The table lists lattice parameter c, mean nearest-neighbour distance and minimum optical phonon frequency for 7 crystals of space group I-42d that contain sulfur, calculated with PET-OMat-S in UPET.

```
crystal   c (Å)  mean nearest-neighbour distance (Å)  min. optical phonon at Γ (cm⁻¹)
GeS2      9.034                                2.250                               86
LiAlS2   10.304                                2.318                              134
AgGaS2   10.590                                2.378                               36
MgHgS2   11.745                                2.499                               37
InAuS2   11.602                                2.526                              −32
LiYS2    12.213                                2.536                               86
Hg2SeS   12.257                                2.632                               22
```

The largest mean nearest-neighbour distance in the table belongs to Hg2SeS (2.632 Å), the smallest to GeS2 (2.250 Å). The data show a tendency for lattice parameter c to increase with mean nearest-neighbour distance: entries with a larger mean nearest-neighbour distance mostly have a larger lattice parameter c. The tendency does not hold for InAuS2 compared with MgHgS2. With mean nearest-neighbour distance values of 2.526 Å and 2.499 Å, their lattice parameters c are 11.602 Å and 11.745 Å, so the lattice parameter c of InAuS2 is smaller.

Negative entries in the phonon frequency table denote imaginary frequencies. Where one appears, the structure is not stable in the form given.